Crystals of space group Cmmm: density, lattice parameter a, maximum atomic spin moment and lattice parameter b

Below you will find 9 crystals of space group Cmmm. Their density, lattice parameter a, maximum atomic spin moment and lattice parameter b were computed with revPBE in SIESTA.

```
crystal  density (g/cm³)  a (Å)  max. spin moment of an atom (μB)  b (Å)
Ti3WO8               5.7   6.63                             0.264  6.761
TiTaO4               7.0   6.69                             0.576  6.834
NbVO4                5.1   6.64                             1.671  6.762
VWO4                 7.5   6.65                             1.752  6.869
TaVO4                7.2   6.63                             1.821  6.772
FeSnF4               4.2   7.41                             3.696  7.454
FeNiF4               4.2   6.77                             3.776  6.836
FeCoF4               4.2   6.76                             3.780  6.852
MnFeF4               3.8   6.92                             4.631  6.958
```

Crystals with a higher density tend to have a smaller maximum atomic spin moment, though not in every case. An example that breaks the pattern: VWO4 (density 7.5 g/cm³, maximum atomic spin moment 1.752 μB) and Ti3WO8 (density 5.7 g/cm³, maximum atomic spin moment 0.264 μB). Although the density of VWO4 is higher, its maximum atomic spin moment is larger. TaVO4 is also an exception when compared with NbVO4. Its density is higher, 7.2 g/cm³ compared with 5.1 g/cm³, while its maximum atomic spin moment is larger, 1.821 μB compared with 1.671 μB.